### Crystals of space group Cm that contain lead: band gap and formation energy

The table below lists the band gap and formation energy of 7 crystals of space group Cm that contain lead, and every value in it was calculated with r2SCAN+rVV10 in VASP.

```
crystal     band gap (eV)  formation energy (eV/atom)
GeSn3Pb4             0.00                      0.1876
HgPbSe2              0.80                     -0.3098
CdPbSe2              0.29                     -0.5175
ZnPbSe2              0.86                     -0.5391
ZnPb3Se2S2           1.08                     -0.5820
MgPbSe2              0.92                     -0.8549
Sn3PbO4              1.62                     -1.2956
```

Reading down the column, we find that the band gap is largest for Sn3PbO4, at 1.62 eV, and smallest for GeSn3Pb4, at 0.00 eV. As a rule of thumb for this table, a larger band gap mostly comes with a lower formation energy, even if not every pair of crystals follows it. Not every pair follows the trend, however. HgPbSe2 has a larger band gap than CdPbSe2, with 0.80 eV compared with 0.29 eV, but its formation energy of -0.3098 eV/atom is higher than the -0.5175 eV/atom of CdPbSe2. When only one element changes, moving down a group of the periodic table, we might expect a steady trend. In the series ZnPbSe2 0.86 eV, CdPbSe2 0.29 eV, HgPbSe2 0.80 eV, however, the band gap neither rises nor falls all the way.